Films that contain gallium and their calculated band gap and electron affinity

Listed below are 9 films that contain gallium together with their band gap and electron affinity. These quantities were computed at the PBE+D3 level, and CP2K was used for all calculations. Prior to these calculations, all structures were relaxed at the PBEsol level.

| crystal | crystal structure | film | band gap (eV) | electron affinity (eV) |
|---|---|---|---|---|
| AlGa2As3(11-20) | P3m1 | 6.0 Å | 0.231 | 4.9 |
| Ga2In3As2P3(11-20) | R3m | 6.1 Å | 0.496 | 4.7 |
| GaIn4As3P2(11-20) | R3m | 6.3 Å | 0.462 | 4.6 |
| GaIn2As3(100) | Imm2 | 6.3 Å | 0.351 | 4.5 |
| GaP(110) | zinc blende | 3.8 Å | 1.862 | 3.8 |
| Ga2O3(0001) | R-3c | 4.5 Å | 2.450 | 3.8 |
| GaAlN2(010) | Cm | 4.7 Å | 1.699 | 3.8 |
| GaIn4As2P3(11-20) | R3m | 4.2 Å | 1.694 | 3.6 |
| LaGaO3(001) | Pnma | 5.5 Å | 2.466 | 2.9 |

The smallest electron affinity is obtained for LaGaO3(001), with 2.9 eV, and the largest for AlGa2As3(11-20), with 4.9 eV. Crystals with a larger band gap tend to have a smaller electron affinity. Contrary to this tendency, Ga2In3As2P3(11-20) has a larger band gap than GaIn2As3(100) (0.496 eV against 0.351 eV), while its electron affinity is larger (4.7 eV against 4.5 eV). For Ga2O3(0001) and LaGaO3(001), the band gap is practically identical, at 2.450 eV and 2.466 eV, whereas the electron affinity differs markedly, at 3.8 eV and 2.9 eV.